The ionisation energy and minimum direct gap of films with (10-10) faces from calculation

This table holds calculated ionisation energy and minimum direct gap for 8 films with (10-10) faces. The calculations used PBEsol and were run in VASP. Before these calculations, I relaxed the crystal structures with PBE.

```
crystal         crystal structure    film  ionisation energy (eV)  minimum direct gap (eV)
NaSrP(10-10)                P-62m  13.3 Å                    2.70                      0.6
Sc2AlN3(10-10)              P-3m1  13.4 Å                    3.97                      0.9
CuCl(10-10)              wurtzite   6.6 Å                    5.23                      1.1
HgSe(10-10)                P3_221   4.9 Å                    5.31                      0.9
GaN(10-10)               wurtzite   8.4 Å                    5.73                      1.5
Na3ICl2(10-10)              P-3m1  11.0 Å                    5.74                      3.1
ZnSe(10-10)              wurtzite   3.5 Å                    5.82                      2.2
CdS(10-10)                 P6_3mc   7.3 Å                    5.88                      1.3
```

- The largest minimum direct gap in the table belongs to Na3ICl2(10-10) (3.1 eV), the smallest to NaSrP(10-10) (0.6 eV).
- Crystals with a larger minimum direct gap mostly have a higher ionisation energy as well.
- The tendency does not hold for Na3ICl2(10-10) and CdS(10-10). With 3.1 eV against 1.3 eV, Na3ICl2(10-10) has the larger minimum direct gap, but its ionisation energy, 5.74 eV, is lower than that of CdS(10-10), 5.88 eV.